A table of crystals that contain fluorine with their mean nearest-neighbour distance and effective electron mass

Below are 11 crystals that contain fluorine. Their mean nearest-neighbour distance and effective electron mass come from LDA calculations carried out in CP2K.

```
crystal          structure  mean nearest-neighbour distance (Å)  electron mass (mₑ)
SnH4N2F2              C2/m                                1.294                0.39
KSbF6                Fm-3m                                1.990                1.05
Mg4OF6            P4_2/nmc                                2.000                0.46
BiSbN2F2              C2/c                                2.099                0.83
KMgF3     cubic perovskite                                2.132                0.49
RbNiF3    cubic perovskite                                2.141                2.37
CuSbF4                R-3m                                2.145                0.94
RbMgF3    cubic perovskite                                2.172                0.44
ZnCd2F6               Immm                                2.186                0.36
CuBiF4                R-3m                                2.204                0.91
LaSF                P4/nmm                                2.655                0.39
```

Knowing the mean nearest-neighbour distance of a crystal in this table says little about its effective electron mass.